### Crystals that contain silicon: calculated density of states near the Fermi level and formation energy

Listed below are the density of states near the Fermi level and formation energy of 12 crystals that contain silicon, as calculated using PBEsol and the VASP 6.6.1 code.

```
crystal	DOS within 0.2 eV of the Fermi level (states/eV per atom)	formation energy (eV/atom)
CdSiBi2 (P-4m2)	0.487	0.2700
CoAgSi4 (R-3m)	0.457	-0.0764
HfNiPt2Si4 (Pm)	0.429	-0.5768
TiTa3Si2 (Fmm2)	0.612	-0.6505
VCo3Ni2SiGe2 (Pm)	0.895	-0.2932
Co2AgPd2Si5 (P4mm)	0.515	-0.2656
Ni3PtSiGe3 (Pm)	0.327	-0.4527
NbGaSi2 (P2_1)	0.336	-0.2120
HfTiMo2Si4 (Pm)	0.679	-0.5501
BaCaAu2Si2 (Pmm2)	0.565	-0.6024
Co2PtIrSi4 (Pm)	0.287	-0.7009
Ti3TaSi3Ge (Pmm2)	0.603	-0.5109
```

The density of states near the Fermi level and the formation energy appear to be unrelated in this table. Of all entries, VCo3Ni2SiGe2 shows the highest density of states near the Fermi level, 0.895 states/eV per atom, and Co2PtIrSi4 the lowest, 0.287 states/eV per atom. The 3 crystals that contain platinum have a mean density of states near the Fermi level of 0.348 states/eV per atom, compared with 0.572 states/eV per atom for the remainder.